What follows are the calculated change in volume per atom and distance to the site's neighbours of 11 nitrogen-doped crystals. The method was GFN1-xTB, and the program was tblite 0.8.0.

\begin{tabular}{lrrrr}
\hline
crystal & crystal structure & defect & change in volume (\%) & mean distance to neighbours (Å) \\
\hline
C & R-3m & N-doped, cell of 32 atoms & -0.53 & 1.40 \\
RuO2 & Pa-3 & N-doped, cell of 48 atoms & 0.24 & 1.92 \\
SiC & Cmc2\_1 & N-doped, +2\% biaxial strain in the (11-20) plane, cell of 32 atoms & -0.20 & 1.95 \\
PtS & P4\_2/mmc & N-doped, −1\% biaxial strain in the (001) plane, cell of 32 atoms & -0.99 & 2.01 \\
WS2 & P6\_3/mmc & N-doped, +2\% biaxial strain in the (0001) plane, cell of 24 atoms & -0.18 & 2.01 \\
WSeS & P-3m1 & N-doped, +1.5\% biaxial strain in the (0001) plane, cell of 24 atoms & -0.26 & 2.01 \\
Al2AsP & R3m & N-doped, cell of 28 atoms & -3.73 & 2.06 \\
Al2Ga2As3P & P-4m2 & N-doped, cell of 32 atoms & -3.29 & 2.06 \\
AlP & zinc blende & N-doped, cell of 32 atoms & -2.74 & 2.11 \\
SiGe & Imm2 & N-doped, −1\% biaxial strain in the (001) plane, cell of 32 atoms & -4.88 & 2.25 \\
Si7Ge & R-3m & N-doped, +0.8\% biaxial strain in the (0001) plane, cell of 32 atoms & -2.51 & 2.31 \\
\hline
\end{tabular}

The distance to the site's neighbours spans a range from 1.40 Å for N-doped C to 2.31 Å for N-doped Si7Ge. The change in volume per atom and the distance to the site's neighbours mostly pull in opposite directions. A larger change in volume per atom usually comes with a smaller distance to the site's neighbours.

N-doped WS2 and N-doped C go against this tendency. N-doped WS2 has the larger change in volume per atom, −0.18 % against −0.53 %. Yet its distance to the site's neighbours is larger, 2.01 Å against 1.40 Å. N-doped Si7Ge and N-doped Al2AsP likewise do not fit. The change in volume per atom of N-doped Si7Ge (−2.51 %) is larger than that of N-doped Al2AsP (−3.73 %). The distance to the site's neighbours of N-doped Si7Ge (2.31 Å) is nevertheless larger than that of N-doped Al2AsP (2.06 Å). The mean distance to the site's neighbours comes to 2.17 Å for the 3 crystals that contain silicon. It comes to 1.95 Å for all the others.